Calculated degree of spin polarisation near the Fermi level, maximum atomic spin moment and density of states near the Fermi level for crystals that contain nickel

Listed here are 7 crystals that contain nickel with their degree of spin polarisation near the Fermi level, maximum atomic spin moment and density of states near the Fermi level, as calculated with SCAN in VASP. The structures used here had been relaxed beforehand with r2SCAN, not with the method of the calculations themselves. Unlike the other columns, the mean atomic mass comes from the formula and not from any calculation.

```
crystal    structure  mean atomic mass (u)  degree of spin polarisation (%)  max. spin moment of an atom (μB)  DOS within 0.2 eV of the Fermi level (states/eV per atom)
Al3CoNiPt       Amm2                 65.61                             10.4                               1.3                                                       0.23
CaNiO2        P4/mmm                 32.69                             57.6                               0.5                                                       0.48
Co6NiPt         Pmm2                 75.92                             60.6                               1.9                                                       0.77
Co6NiPd         Pmm2                 64.84                             63.8                               1.9                                                       0.76
Fe3Co2Ni      P4/mmm                 57.35                             66.7                               3.0                                                       0.85
CoNiS2          R-3m                 45.44                             67.5                               0.8                                                       0.57
CoNi3       P6_3/mmc                 58.75                             78.7                               2.0                                                       1.20
```

The highest degree of spin polarisation near the Fermi level in the table belongs to CoNi3 (78.7 %), the lowest to Al3CoNiPt (10.4 %). A higher degree of spin polarisation near the Fermi level mostly goes with a higher density of states near the Fermi level in this table. CoNiS2 has a higher degree of spin polarisation near the Fermi level than Co6NiPt (67.5 % against 60.6 %), yet its density of states near the Fermi level is lower: 0.57 states/eV per atom against 0.77 states/eV per atom.